## Crystals that contain silicon: calculated mean nearest-neighbour distance, density and minimum direct gap

This screening covered 18 crystals that contain silicon. Their mean nearest-neighbour distance, density and minimum direct gap were computed with GFN1-xTB in tblite and are collected in the table. The mean atomic mass depends only on the formula, so it is not a result of the calculations.

```
crystal,structure,mean nearest-neighbour distance (Å),mean atomic mass (u),density (g/cm³),minimum direct gap (eV)
Si9Ge5,C2,2.44,43.99,3.205,0.6
Si3Ge,C2/m,2.43,39.22,2.894,0.7
Si10GeSn,Cm,2.42,39.35,2.862,0.4
Si5GeC6,P31m,1.94,23.76,3.441,2.8
Si3N4,I-43d,1.79,20.04,3.192,4.9
Si3N4,Fd-3m,1.85,20.04,3.691,4.5
Si3N4,P6_3/m,1.78,20.04,2.938,5.2
Si5Ge4C,I-4m2,2.33,44.30,3.655,0.2
Si3Ge2PbC2,Pm,2.07,57.59,5.352,0.2
SiC2,P-3m1,1.66,17.37,3.074,2.1
SiGe3,P-4m2,2.48,61.49,4.305,0.3
HfSi4PbN8,Pm,1.79,43.58,5.626,1.4
SiGe,Ama2,2.45,50.36,3.619,0.3
Si3N4,P31c,1.77,20.04,2.912,4.8
Si3Ge,Pm,2.43,39.22,2.889,0.4
SiGe,Pmma,2.45,50.36,3.620,0.3
TiSi7C8,P3m1,1.93,21.28,3.131,0.8
SiC,zinc blende,1.94,20.05,2.954,3.8
```

Crystals with a higher mean atomic mass tend to have a smaller minimum direct gap, though not without exceptions. The rule does not hold for every pair. Although Si3N4 (I-43d) has the higher mean atomic mass (20.04 u, compared with 17.37 u for SiC2), its minimum direct gap of 4.9 eV is larger than the 2.1 eV of SiC2. The 5 crystals that contain nitrogen have a mean minimum direct gap of 4.2 eV, compared with 1.0 eV for the rest.